# Crystals that contain oxygen: calculated minimum direct gap and density

The following table summarises minimum direct gap and density for 16 crystals that contain oxygen. The values were computed in GPAW at the PBE+D3 level. The column of mean atomic mass is derived from the chemical formula alone.

```
crystal              mean atomic mass (u)  minimum direct gap (eV)  density (g/cm³)
LiHO (R3m)                            8.0                     4.82            1.717
LiHO (Cmcm)                           8.0                     3.86            1.737
Li2O (antifluorite)                  10.0                     5.35            2.041
SiO2 (P6_222)                        20.0                     5.68            2.361
MgO (rock salt)                      20.2                     4.75            3.575
Mg3ZnO4 (Pm-3m)                      25.3                     3.42            4.412
Mg3ZnO4 (Cmmm)                       25.3                     3.41            4.418
CsAgO (Cmcm)                         85.6                     1.46            4.622
K2HgO2 (I4/mmm)                      62.2                     2.21            4.721
SrO (rock salt)                      51.8                     3.45            5.002
GeO2 (I4_1/amd)                      34.9                     2.62            5.391
Na2HgO2 (I4/mmm)                     55.7                     1.94            5.876
SrCeO3 (P3m1)                        55.1                     1.92            5.944
GeO2 (rutile)                        34.9                     1.26            5.995
CeO2 (fluorite)                      57.4                     1.99            7.088
Bi2SeO2 (I4/mmm)                    105.8                     1.42            9.430
```

The minimum direct gap and the density tend to move in opposite directions, a larger minimum direct gap usually being accompanied by a lower density. The tendency does not hold for GeO2 (I4_1/amd) compared with CsAgO. With minimum direct gap values of 2.62 eV and 1.46 eV, their densities are 5.391 g/cm³ and 4.622 g/cm³, so the density of GeO2 (I4_1/amd) is higher. At the ends of the range of the minimum direct gap stand SiO2 (5.68 eV) and GeO2 (rutile) (1.26 eV). Averaged over the 3 crystals that contain lithium, the minimum direct gap is 4.68 eV. For the remaining crystals the average is 2.73 eV.